## Worked example: minimum direct gap and electron affinity of films with (11-20) faces that contain arsenic

This exercise uses 10 films with (11-20) faces that contain arsenic. Their minimum direct gap and electron affinity come from calculations with PBEsol in Quantum ESPRESSO.

\begin{tabular}{lrrrr}
\hline
crystal & crystal structure & film & minimum direct gap (eV) & electron affinity (eV) \\
\hline
ZnAlAsSe(11-20) & R3m & 4.0 Å & 2.45 & 3.347 \\
Ga2AsP(11-20) & R3m & 3.9 Å & 1.85 & 3.758 \\
GaInBAs3(11-20) & P3m1 & 3.9 Å & 1.48 & 3.926 \\
Al2In3Sb4As(11-20) & R3m & 4.4 Å & 1.38 & 3.764 \\
GaIn2AsP2(11-20) & P3m1 & 8.2 Å & 1.23 & 3.981 \\
Al2Ga4Sb3As3(11-20) & – & 8 Å, Sb at the surface & 0.90 & 4.090 \\
KMgAs(11-20) & P6\_3mc & 6.7 Å & 0.75 & 3.041 \\
In3Sb2As(11-20) & P3m1 & 9.0 Å & 0.73 & 3.966 \\
Al3In2As5(11-20) & R3m & 6.2 Å & 0.46 & 4.889 \\
InBAsN(11-20) & R3m & 6.9 Å & 0.40 & 4.475 \\
\hline
\end{tabular}

ZnAlAsSe(11-20) has the largest minimum direct gap in the table, 2.45 eV. The smallest minimum direct gap belongs to InBAsN(11-20), with 0.40 eV. As a rule, the electron affinity is smaller in the crystals whose minimum direct gap is larger. The rule is not strict. The trend has exceptions. One is GaInBAs3(11-20). Its minimum direct gap is 1.48 eV, above the 0.75 eV of KMgAs(11-20). But its electron affinity, 3.926 eV, is larger than the 3.041 eV of KMgAs(11-20).